**Crystals of space group P-62m and their elastic constant C13, bulk modulus and density**

Each row is one of 12 crystals of space group P-62m. The columns give the elastic constant C13, bulk modulus and density. These are calculated values (PET-OMAD-S, UPET).

```
crystal,C13 (GPa),bulk modulus (GPa),density (g/cm³)
Pt5Mo,198.94,275.38,19.9
TiPt6Si2,191.46,216.03,16.0
PdWGe,191.11,227.76,13.5
PdPtSi,175.37,208.81,12.9
PdMoGe,171.38,207.84,10.3
Re3Bi2S3,109.00,108.22,11.7
BaF2,42.18,65.02,5.6
SrAs,26.88,40.82,4.5
BaI2,17.71,23.66,5.4
Mg4PCl5,14.26,35.77,2.1
Mg4PBr5,13.12,29.61,3.1
Mg4PI5,12.37,23.62,3.7
```

As a rule, a higher bulk modulus comes with a higher elastic constant C13. There may be exceptions. Compare PdWGe (bulk modulus 227.76 GPa, elastic constant C13 191.11 GPa) with TiPt6Si2 (bulk modulus 216.03 GPa, elastic constant C13 191.46 GPa). PdWGe has the higher bulk modulus, yet the lower elastic constant C13.